The 14 crystals of two elements in the table below were calculated with PET-OMat-S in UPET, and for each we give the formation energy, elastic constant C11 and longitudinal speed of sound.

| crystal | structure | formation energy (eV/atom) | C11 (GPa) | longitudinal speed of sound (km/s) |
|---|---|---|---|---|
| PdTe2 | Pa-3 | −0.3115 | 95.3 | 3.36 |
| MgAu | CsCl type | −0.6151 | 104.8 | 3.49 |
| GaAs | rock salt | −0.0049 | 137.3 | 3.73 |
| Ta2Ag | CdI2 type | 0.3817 | 227.3 | 3.83 |
| SnAs | rock salt | −0.0528 | 163.0 | 4.21 |
| Hf3As4 | I-43d | −0.7647 | 199.1 | 4.27 |
| ZnCo | P6/mmm | 0.0828 | 207.1 | 4.95 |
| NiPd | P4/mmm | 0.0229 | 266.7 | 5.02 |
| Mn5Mo3 | P4/mmm | 0.1044 | 222.5 | 5.24 |
| ZrH2 | I4/mmm | −0.5971 | 217.8 | 5.38 |
| FeCo3 | Cu3Au type | 0.0088 | 234.8 | 5.71 |
| FeCo8 | I4/mmm | 0.0142 | 316.8 | 5.72 |
| MoSi | CsCl type | −0.0969 | 245.9 | 6.13 |
| TiNi3 | Cu3Au type | −0.4667 | 277.6 | 6.31 |

As a rule, though not a strict one, the elastic constant C11 increases along with the longitudinal speed of sound. One departure concerns ZnCo and Ta2Ag. With 4.95 km/s, ZnCo has a higher longitudinal speed of sound than Ta2Ag with 3.83 km/s, but its elastic constant C11 is lower: 207.1 GPa compared with 227.3 GPa. ZrH2 and NiPd form a further exception. At 5.38 km/s, ZrH2 has a higher longitudinal speed of sound than NiPd, which reaches 5.02 km/s. Its elastic constant C11, however, is lower than that of NiPd, with 217.8 GPa against 266.7 GPa. Averaged over the 3 crystals that contain cobalt, the elastic constant C11 is 252.9 GPa. For the remaining crystals it is 196.1 GPa. FeCo8 has the highest elastic constant C11 in the table, at 316.8 GPa, and PdTe2 has the lowest elastic constant C11, at 95.3 GPa.